This section treats 7 point defects in crystals that contain lithium. The table gives their maximum shift of a host atom, outward shift of the neighbours and defect formation energy, each computed with PBEsol in VASP.

```
crystal	crystal structure	defect	max. shift of a host atom (Å)	mean outward shift of neighbours (Å)	defect formation energy (eV)
Cs4LiFeBr8	P4/mmm	Br vacancy (next to 1 Li), cell of 27 atoms	0.6	0.62	0.1
LiC6	P6/mmm	Li vacancy, cell of 41 atoms	0.0	-0.02	0.3
NaLiAl2O4	C2/m	Na-on-Li antisite, cell of 32 atoms	0.1	0.04	0.8
Li2FeNiO4	I-4m2	Ni-on-Fe antisite, cell of 32 atoms	0.0	0.03	1.0
LiAlBr4	Cmmm	Li-on-Al antisite, cell of 48 atoms	0.5	0.11	2.4
Li2CuO2	Immm	O vacancy, cell of 24 atoms	0.2	0.05	2.5
KLiTa2O6	C2	Ta vacancy (site 2 of 2), cell of 29 atoms	0.7	0.04	16.3
```

Crystals with a larger outward shift of the neighbours mostly have a larger maximum shift of a host atom as well. One exception concerns the Li-on-Al antisite in LiAlBr4 and the Ta vacancy in KLiTa2O6: the Li-on-Al antisite in LiAlBr4 has the larger outward shift of the neighbours, 0.11 Å compared with 0.04 Å, but its maximum shift of a host atom, 0.5 Å, is smaller than the 0.7 Å of the Ta vacancy in KLiTa2O6.

The calculations treat the defects as neutral and take the pure elements as the source and sink of the exchanged atoms.